**Calculated maximum shift of a host atom and defect formation energy of point defects in crystals that contain molybdenum**

The table lists maximum shift of a host atom and defect formation energy for 6 point defects in crystals that contain molybdenum, calculated with r2SCAN in VASP 6.6.1.

| crystal | crystal structure | defect | max. shift of a host atom (Å) | defect formation energy (eV) |
|---|---|---|---|---|
| Nb3MoCN2 | I4mm | N-on-C antisite, cell of 35 atoms | 0.2 | -1.3 |
| W3MoSi8 | Cmmm | O interstitial, cell of 25 atoms | 0.2 | 1.6 |
| W2MoSi6 | C222 | Si vacancy (next to 3 Mo, 5 Si and 2 W), cell of 35 atoms | 0.2 | 1.0 |
| TaMoCN | P3m1 | Mo vacancy (site 2 of 2), cell of 31 atoms | 0.1 | 3.4 |
| TiMoC2 | R-3m | Mo vacancy, cell of 27 atoms | 0.1 | 4.0 |
| HfMoN2 | P-6 | Mo vacancy (3-fold site), cell of 35 atoms | 0.1 | 3.9 |

The Mo vacancy in TiMoC2 has the highest defect formation energy, at 4.0 eV. The N-on-C antisite in Nb3MoCN2 has the lowest, at -1.3 eV. A higher defect formation energy mostly goes with a smaller maximum shift of a host atom in this table. The defects are neutral, and their energies refer to atoms exchanged with the pure elements.